**Surface energy and mean nearest-neighbour distance of films with (010) faces**

Each of the 8 films with (010) faces in the table was calculated with PET-OMat-S in UPET, and the columns give the surface energy and mean nearest-neighbour distance that came out.

| crystal | crystal structure | film | surface energy (J/m²) | mean nearest-neighbour distance (Å) |
|---|---|---|---|---|
| BiSb(010) | P2_1/m | 11.2 Å | 0.525 | 2.923 |
| ZrGa2(010) | Cmmm | 19.5 Å | 1.183 | 2.811 |
| WMoC(010) | P2_12_12 | 5.2 Å | 2.970 | 2.057 |
| TiGe2(010) | Immm | 7.0 Å | 1.389 | 2.729 |
| Ni2SiGe(010) | P2_1/m | 5.1 Å | 1.462 | 2.282 |
| YTlGe(010) | Cmcm | 20.7 Å | 0.899 | 2.995 |
| TiSi(010) | Cmmm | 12.3 Å | 1.026 | 2.639 |
| Nb3CN2(010) | Immm | 4.4 Å | 1.102 | 2.155 |

In the surface energy column the two ends are WMoC(010) and BiSb(010): WMoC(010) has the highest surface energy with 2.970 J/m², and BiSb(010) the lowest surface energy with 0.525 J/m². The mean nearest-neighbour distance and the surface energy broadly run against each other here. Where the mean nearest-neighbour distance is larger, the surface energy is mostly lower. An example that breaks the trend is ZrGa2(010), which has a larger mean nearest-neighbour distance than TiSi(010) (2.811 Å and 2.639 Å) but a surface energy that is higher (1.183 J/m² and 1.026 J/m²). Another exception appears when TiGe2(010) is compared with Nb3CN2(010). Although TiGe2(010) has the larger mean nearest-neighbour distance of the two (2.729 Å versus 2.155 Å), its surface energy of 1.389 J/m² is higher than the value of 1.102 J/m² found for Nb3CN2(010).